The table collects the calculated surface energy and mean nearest-neighbour distance of 10 films that contain phosphorus, obtained with PET-OMAD-S as implemented in UPET 0.3.1.

```
crystal          crystal structure    film  surface energy (J/m²)  mean nearest-neighbour distance (Å)
GaInP2(11-20)                 P3m1   6.1 Å                   0.69                               2.3792
Al2GaP2N(100)                 Imm2   9.0 Å                   0.96                               2.1216
AlBPN(11-20)                  P3m1   9.5 Å                   1.44                               1.7160
Al2Ga2InP5(100)               Imm2   7.8 Å                   0.88                               2.3592
AlGa3AsP3(010)                  Cm   9.8 Å                   0.84                               2.3503
LiZnP(110)            half-Heusler  18.3 Å                   0.71                               2.4281
ZnSnAsP(010)                    Cc   4.1 Å                   0.61                               2.3880
ScPO4(110)                I4_1/amd   7.1 Å                   0.89                               1.6471
ZrCu2P2(0001)                P-3m1  18.2 Å                   0.81                               2.3303
AlGa2P3(11-20)                P3m1   5.8 Å                   0.97                               2.3314
```

In most cases, the mean nearest-neighbour distance is smaller where the surface energy is higher. One deviation is seen for Al2Ga2InP5(100) compared with ZrCu2P2(0001): the surface energy is higher for Al2Ga2InP5(100) (0.88 J/m²) than for ZrCu2P2(0001) (0.81 J/m²), whereas the mean nearest-neighbour distance of Al2Ga2InP5(100) (2.3592 Å) is larger than that of ZrCu2P2(0001) (2.3303 Å). Nearly matching surface energies (0.88 J/m² and 0.89 J/m²) are found for Al2Ga2InP5(100) and ScPO4(110), yet their mean nearest-neighbour distances of 2.3592 Å and 1.6471 Å are clearly distinct.